### Mean nearest-neighbour distance, electron affinity, surface energy and band gap in a set of films that contain cadmium

What follows is a table of 6 films that contain cadmium with their mean nearest-neighbour distance, electron affinity, surface energy and band gap. None of the values is measured. All were calculated at the r2SCAN level using the unnamed plane-wave code.

```
crystal         crystal structure    film  mean nearest-neighbour distance (Å)  electron affinity (eV)  surface energy (J/m²)  band gap (eV)
ZnCdTe2(010)                   Cm  11.1 Å                               2.6663                    3.55                  0.278            1.9
MgCd4Te4S(010)                 Cm   6.9 Å                               2.6663                    3.58                  0.328            2.1
CdSiN2(010)                Pna2_1  10.0 Å                               1.8352                    3.95                  1.917            1.8
CdHgTeS(11-20)                R3m   6.7 Å                               2.5775                    4.33                  0.222            1.3
Cd3SeS2(11-20)              P-3m1   7.7 Å                               2.5764                    4.74                  0.630            0.6
CdAg2SiS4(100)              I-42m   8.3 Å                               2.2447                    5.47                  0.805            0.5
```

Of all the crystals listed, MgCd4Te4S(010) has the largest band gap (2.1 eV) and CdAg2SiS4(100) the smallest (0.5 eV). On the whole, crystals with a larger band gap have a smaller electron affinity, though there are exceptions. MgCd4Te4S(010) does not fit this tendency: its band gap is larger than that of ZnCdTe2(010) (2.1 eV against 1.9 eV), yet its electron affinity is larger (3.58 eV against 3.55 eV).